### The gap between filled and empty levels and maximum atomic spin moment of nitrogen interstitials

For 14 nitrogen interstitials, the gap between filled and empty levels and maximum atomic spin moment were calculated with PBEsol using GPAW, and the results are collected in the table below.

| crystal | crystal structure | defect | gap between filled and empty levels (eV) | max. spin moment of an atom (μB) |
|---|---|---|---|---|
| YScIn2N4 | Pmmm | N interstitial, cell of 33 atoms | 0.000 | 0.122 |
| Sc3InN4 | Cmmm | N interstitial, cell of 33 atoms | 0.000 | 0.126 |
| MgGeN2 | R3m | N interstitial, cell of 29 atoms | 0.178 | 0.143 |
| InAlN2 | P3m1 | N interstitial, cell of 37 atoms | 0.432 | 0.153 |
| Ge3N4 | I-43d | N interstitial, cell of 29 atoms | 0.051 | 0.168 |
| Y3Al2InN6 | P31m | N interstitial, cell of 37 atoms | 0.284 | 0.168 |
| Hf2SN2 | Immm | N interstitial, cell of 26 atoms | 0.344 | 0.177 |
| Si3N4 | I-43d | N interstitial, cell of 29 atoms | 0.103 | 0.179 |
| Si5GeN8 | I-4 | N interstitial, cell of 29 atoms | 0.131 | 0.182 |
| AlBN2 | Pm | N interstitial, cell of 33 atoms | 0.308 | 0.184 |
| AlN | wurtzite | N interstitial, cell of 37 atoms | 0.159 | 0.208 |
| BN | wurtzite | N interstitial, cell of 37 atoms | 0.000 | 0.215 |
| Al3NO3 | R-3m | N interstitial, cell of 29 atoms | 0.908 | 0.244 |
| Ca6MnN5 | P6_3/mcm | N interstitial, cell of 25 atoms | 0.000 | 1.504 |

Among these crystals, the maximum atomic spin moment is largest for the N interstitial in Ca6MnN5 (1.504 μB) and smallest for the N interstitial in YScIn2N4 (0.122 μB). There is no evident relation in this table between the maximum atomic spin moment of a crystal and its gap between filled and empty levels.